Below are the lattice parameter b, formation energy and lattice parameter a for 10 crystals of space group P1 that contain selenium. I obtained every value from PET-MAD-S 1.6+D3(BJ) calculations run in UPET. These results do not establish that all of the crystals can be made. Some of them exist so far only on paper.

```
crystal         b (Å)  formation energy (eV/atom)  a (Å)
Si2Se3S        5.7397                       -0.58   5.74
Mo3Se2S4       5.5638                       -0.97   5.56
Ga2CuAgTe3Se   7.3928                       -0.32   7.36
Al4Cu4TeSe3S4  5.4779                       -0.81   5.46
Al4Cu4Te3SeS4  5.5817                       -0.71   5.59
Mg5Zn3Te2Se6   8.0364                       -1.13   8.02
Al2Cu2TeSeS2   5.5224                       -0.76   5.53
Rb4B4Se5S7     7.1287                       -0.85   5.82
GaIn2Se3       6.7938                       -0.67   6.80
ZrSn3Se3S5     7.4436                       -0.81   6.04
```

The values of formation energy do not follow the lattice parameter b in any obvious way. I compared Ga2CuAgTe3Se and ZrSn3Se3S5, whose lattice parameter b is almost the same at 7.3928 Å and 7.4436 Å. Their formation energy, however, is clearly different, -0.32 eV/atom for the first and -0.81 eV/atom for the second. Among these results, Mg5Zn3Te2Se6 has the lowest formation energy (-1.13 eV/atom) and Ga2CuAgTe3Se the highest formation energy (-0.32 eV/atom).